The minimum direct gaps of 9 crystals that contain oxygen were computed with VASP, using PBE0, and are shown in the following table. We took the crystal structures from an earlier relaxation with PBE. The mean atomic mass in the table is not a result of the calculations. It follows directly from the formula.

<table>
<tr><th>crystal</th><th>mean atomic mass (u)</th><th>minimum direct gap (eV)</th></tr>
<tr><td>HfSi3O8 (P-4)</td><td>32.6</td><td>7.3</td></tr>
<tr><td>ZrSiO4 (Pmc2_1)</td><td>30.6</td><td>7.3</td></tr>
<tr><td>TiSi3O8 (C2)</td><td>21.7</td><td>7.0</td></tr>
<tr><td>Si2SnO6 (C2)</td><td>30.1</td><td>6.0</td></tr>
<tr><td>GeO2 (P4_32_12)</td><td>34.9</td><td>5.9</td></tr>
<tr><td>Li2TaNbO6 (R3)</td><td>38.4</td><td>5.7</td></tr>
<tr><td>Hf3SnO8 (P-4m2)</td><td>65.2</td><td>4.6</td></tr>
<tr><td>LuGaIn2O6 (R3)</td><td>57.0</td><td>4.3</td></tr>
<tr><td>Ti3SnPb2O9 (P4/mmm)</td><td>54.7</td><td>3.1</td></tr>
</table>

The 4 crystals that contain silicon have a mean minimum direct gap of 6.9 eV. For the others, the mean is 4.7 eV. There is a tendency for the mean atomic mass to be lower when the minimum direct gap is larger. One exception is HfSi3O8. Its minimum direct gap is larger than that of Si2SnO6 (7.3 eV against 6.0 eV), and still its mean atomic mass, at 32.6 u, is higher than that of Si2SnO6, at 30.1 u.